For 13 films with (0001) faces we calculated the work function and surface energy with r2SCAN in GPAW 26.7.0, and the table collects the results.

| crystal | crystal structure | film | work function (eV) | surface energy (J/m²) |
|---|---|---|---|---|
| Sb(0001) | R-3m | 18.4 Å | 4.247 | 0.2 |
| In3Ag2(0001) | P-3m1 | 17.5 Å | 4.383 | 0.4 |
| LiHg3(0001) | P6_3/mmc | 4.8 Å | 3.760 | 0.4 |
| Te(0001) | P3_121 | 11.9 Å | 5.654 | 0.5 |
| ScCd3(0001) | P6_3/mmc | 9.6 Å | 3.981 | 0.9 |
| WSn2(0001) | P6_222 | 7.5 Å | 4.243 | 1.1 |
| Ti3Sn(0001) | P6_3/mmc | 7.0 Å | 4.255 | 1.8 |
| TaGe2(0001) | P6_222 | 6.7 Å | 4.404 | 1.9 |
| CrSi2(0001) | P6_222 | 12.6 Å | 4.141 | 2.0 |
| Zr(0001) | P6/mmm | 8.3 Å | 3.333 | 2.2 |
| NbSi2(0001) | P6_422 | 8.8 Å | 3.992 | 2.4 |
| Ti3N2(0001) | R-3c | 9.5 Å | 4.526 | 3.1 |
| WMo2(0001) | CdI2 type | 10.9 Å | 3.995 | 3.2 |

The work function spans from 3.333 eV for Zr(0001) up to 5.654 eV for Te(0001). In this table there is no clear connection between the work function and the surface energy. Take In3Ag2(0001) and TaGe2(0001), with work function values of 4.383 eV and 4.404 eV. Those are nearly the same, but the surface energy comes out as 0.4 J/m² for In3Ag2(0001) and 1.9 J/m² for TaGe2(0001).